# Maximum atomic spin moment and maximum gap near the Fermi level of point defects in crystals that contain phosphorus

We calculate the maximum atomic spin moment and maximum gap near the Fermi level of 7 point defects in crystals that contain phosphorus with PBEsol, running Quantum ESPRESSO 7.5, and collect the results in this table.

```
crystal,crystal structure,defect,max. spin moment of an atom (μB),max. gap near the Fermi level (eV)
GaAlP2,R3m,"Sn-doped, +4.5% biaxial strain in the (0001) plane, cell of 28 atoms",0.09,0.3
Al3GaAs2P2,Pm,"As vacancy (next to 4 Al), cell of 31 atoms",0.05,0.4
AgPS3,C2/m,"P vacancy, cell of 29 atoms",0.15,0.9
Na2PHO4,P2_1,"Cl-doped, cell of 32 atoms",0.17,2.1
Sc3PO7,R3m,14.3% F,0.15,3.9
BaZrP2O8,P-3m1,"Ge-doped, cell of 36 atoms",0.41,4.0
Ba3Sr3P4O16,C2/m,"N-doped, cell of 26 atoms",0.45,4.1
```

The table's largest maximum gap near the Fermi level belongs to N-doped Ba3Sr3P4O16 (4.1 eV), its smallest to Sn-doped GaAlP2 (0.3 eV). The data show a tendency for the maximum atomic spin moment to follow the maximum gap near the Fermi level, so crystals with a larger maximum gap near the Fermi level mostly show a larger maximum atomic spin moment. The As vacancy in Al3GaAs2P2 breaks the pattern relative to Sn-doped GaAlP2. Its maximum gap near the Fermi level is larger (0.4 eV against 0.3 eV), while its maximum atomic spin moment is smaller (0.05 μB against 0.09 μB). Averaged over the 4 crystals that contain oxygen, the maximum gap near the Fermi level comes to 3.5 eV. The other crystals give a mean of 0.5 eV.